### Electron affinity, ionisation energy and minimum direct gap for films with (110) faces

11 films with (110) faces, electron affinity, ionisation energy and minimum direct gap. All values calculated with SCAN in VASP. Geometry relaxation was done separately, with PBE.

```
crystal,crystal structure,film,electron affinity (eV),ionisation energy (eV),minimum direct gap (eV)
KCl(110),rock salt,13.5 Å,1.06,6.117,5.06
HgTe(110),zinc blende,7.1 Å,4.36,5.067,0.71
Ge(110),diamond,"18.3 Å, H-capped",4.04,4.445,0.48
PbSe(110),rock salt,19.8 Å,4.20,4.682,0.48
MgGeP2(110),I-42d,4.1 Å,4.35,5.898,1.61
InAs(110),zinc blende,6.6 Å,4.38,5.095,0.99
AlN(110),zinc blende,4.7 Å,3.45,5.392,2.53
KAg3Se2(110),C2/m,4.2 Å,2.51,4.947,2.52
BP(110),zinc blende,9.6 Å,5.06,5.849,1.78
RbNaICl(110),P4mm,9.7 Å,1.51,5.993,4.59
GaSb(110),–,"11 Å, Sb at the surface",4.17,4.632,0.65
```

Ionisation energy and minimum direct gap tend to rise together: where ionisation energy is higher, minimum direct gap is mostly larger. One exception: MgGeP2(110), with ionisation energy 5.898 eV, has a minimum direct gap of 1.61 eV, while AlN(110), with ionisation energy 5.392 eV, has 2.53 eV. So MgGeP2(110) has the higher ionisation energy but its minimum direct gap is smaller.